### Calculated mean nearest-neighbour distance and density of states near the Fermi level of crystals that contain boron

The table gives the mean nearest-neighbour distance and density of states near the Fermi level of 16 crystals that contain boron, all of which I computed at the PBEsol level using ABINIT. I stress that calculations of this kind cannot tell whether every crystal here can be synthesised. Some are known only on paper.

```
crystal           mean nearest-neighbour distance (Å)  DOS within 0.2 eV of the Fermi level (states/eV per atom)
CoB (CsCl type)                                 2.128                                                       0.42
BP (rock salt)                                  2.148                                                       0.37
MoB (I4_1/amd)                                  2.085                                                       0.33
YB2 (P6/mmm)                                    2.157                                                       0.32
WB (I4_1/amd)                                   2.099                                                       0.31
B3AsN4 (P-43m)                                  1.680                                                       0.29
LuB2 (P6/mmm)                                   2.102                                                       0.29
BaIr2B2 (I4/mmm)                                2.378                                                       0.26
SnB3 (R-3m)                                     1.898                                                       0.24
MgB2 (P6/mmm)                                   2.010                                                       0.23
BSbAsP (R3m)                                    2.135                                                       0.23
AlBPN (Pmc2_1)                                  1.774                                                       0.21
AlNiBN (P4/nmm)                                 1.678                                                       0.17
In2BSb3 (I-4m2)                                 2.590                                                       0.15
In2BAsP2 (I-4m2)                                2.333                                                       0.08
In2BP3 (P3m1)                                   2.259                                                       0.03
```

I find no clear relation between the mean nearest-neighbour distance and the density of states near the Fermi level in this set.